## Computed effective electron mass, density and formation energy: crystals of three elements

For 8 crystals of three elements, effective electron mass, density and formation energy were calculated with r2SCAN+D4, using VASP.

| crystal | structure | electron mass (mₑ) | density (g/cm³) | formation energy (eV/atom) |
|---|---|---|---|---|
| B12AsP | R3m | 0.35 | 3.14 | -0.268 |
| Ag2ICl | P4mm | 0.24 | 6.07 | -0.507 |
| MgZn3S4 | P3m1 | 0.21 | 3.60 | -1.186 |
| GaInS2 | P6_3mc | 0.20 | 4.31 | -0.744 |
| BiSbSe3 | R3m | 0.15 | 6.67 | -0.350 |
| MgZn3Se4 | P3m1 | 0.14 | 4.77 | -0.987 |
| ZnHgS2 | P-4m2 | 0.11 | 6.14 | -0.610 |
| CdHgS2 | P-4m2 | 0.08 | 6.14 | -0.526 |

A smaller effective electron mass is mostly found in crystals whose density is higher. An exception: Ag2ICl has a higher density than GaInS2 (6.07 g/cm³ against 4.31 g/cm³), while its effective electron mass is larger (0.24 mₑ against 0.20 mₑ). BiSbSe3 has the highest density in the table, 6.67 g/cm³, and B12AsP the lowest, 3.14 g/cm³. Ag2ICl and ZnHgS2 match in density (6.07 g/cm³ against 6.14 g/cm³) but not in effective electron mass (0.24 mₑ against 0.11 mₑ).